# Computed values of density of states near the Fermi level, volume per atom and Fermi velocity for crystals of space group I4/mmm

Calculations with PBEsol in VASP 6.6.1 were carried out for 10 crystals of space group I4/mmm, and the resulting density of states near the Fermi level, volume per atom and Fermi velocity are tabulated below.

| crystal | DOS within 0.2 eV of the Fermi level (states/eV per atom) | volume per atom (Å³) | mean Fermi velocity (×10⁵ m/s) |
|---|---|---|---|
| Pd | 1.50 | 14.66 | 4.24 |
| AgPt3 | 1.29 | 15.29 | 2.84 |
| TaGa2Ni | 1.15 | 14.38 | 2.27 |
| Al2Mo | 0.92 | 15.10 | 3.05 |
| Si2C | 0.51 | 15.94 | 7.37 |
| SrN2 | 0.49 | 14.81 | 5.35 |
| Au3Pt | 0.34 | 16.45 | 8.74 |
| Cd | 0.30 | 21.39 | 14.47 |
| LiAg3 | 0.29 | 15.98 | 10.79 |
| Au | 0.28 | 17.15 | 13.71 |

A tendency can be seen in the table: where the Fermi velocity is higher, the volume per atom is usually larger too. Exceptions do occur. For Pd, a Fermi velocity of 4.24 ×10⁵ m/s is found together with a volume per atom of 14.66 Å³, and for AgPt3, a Fermi velocity of 2.84 ×10⁵ m/s together with a volume per atom of 15.29 Å³. Thus Pd has the higher Fermi velocity, but its volume per atom is smaller. At one end of the range lies Cd, whose volume per atom of 21.39 Å³ is the largest in the table. At the other end lies TaGa2Ni, with 14.38 Å³.